## Computed density, band gap and lattice parameter a of crystals with the half-Heusler structure that contain tin

The table lists the density, band gap and lattice parameter a of 8 crystals with the half-Heusler structure that contain tin. I calculated all values with MS2 in GPAW.

| crystal | density (g/cm³) | band gap (eV) | a (Å) |
|---|---|---|---|
| TiNiSn | 7.4 | 0.4 | 5.876 |
| HfNiSn | 10.8 | 0.4 | 6.034 |
| ZrNiSn | 8.0 | 0.5 | 6.077 |
| NbRhSn | 9.0 | 0.9 | 6.139 |
| MgCuSn | 5.9 | 0.0 | 6.150 |
| LiMgSn | 3.9 | 0.0 | 6.362 |
| LiAlSn | 3.9 | 0.3 | 6.396 |
| MgAuSn | 8.6 | 0.0 | 6.411 |

Along TiNiSn 0.4 eV, ZrNiSn 0.5 eV, HfNiSn 0.4 eV, where one element moves down its group, the band gap follows no steady trend. The band gap and the lattice parameter a tend to move in opposite directions in this set. An exception to this is NbRhSn. Its band gap (0.9 eV) is larger than that of TiNiSn (0.4 eV), yet its lattice parameter a (6.139 Å) is larger than the 5.876 Å of TiNiSn. The 3 crystals that contain magnesium have a mean band gap of 0.0 eV, the others a mean of 0.5 eV.